Density, minimum optical phonon frequency and maximum zone-centre phonon frequency without LO shift of crystals of space group P3m1

Listed below are 14 crystals of space group P3m1 with their density, minimum optical phonon frequency and maximum zone-centre phonon frequency without LO shift, as computed with SevenNet-0 in SevenNet 0.13.0.

```
crystal     density (g/cm³)  min. optical phonon at Γ (cm⁻¹)  max. phonon at Γ, no LO shift (cm⁻¹)
In2CuAg               8.079                               33                                165.58
Al2NiCuPt             8.315                               84                                330.03
Hg2AsI                8.177                              -75                                 97.21
MgZnGe2O4             4.394                              -87                                566.49
Ti2Cu3Ag              7.354                               47                                243.57
InBN2                 5.929                              -88                               1066.32
ZnInNiSn              7.632                               96                                235.74
Zn2Be2SeS3            3.702                               61                                589.11
Al2In4Sb5N            5.116                             -255                                514.38
ZnCdSe2               5.218                               44                                188.73
Al4InBN6              4.106                               15                               1115.19
YScAlN3               4.839                              145                                669.46
VMo7N8                8.570                               64                                654.27
YAl4GaN6              4.040                               43                                768.98
```

Of the crystals listed, YScAlN3 has the highest minimum optical phonon frequency (145 cm⁻¹) and Al2In4Sb5N the lowest (-255 cm⁻¹). Among the crystals listed, the density gives no clear indication of the minimum optical phonon frequency.

By convention, the table reports imaginary phonon frequencies with a negative sign. Any such frequency means that the structure is unstable in the form considered.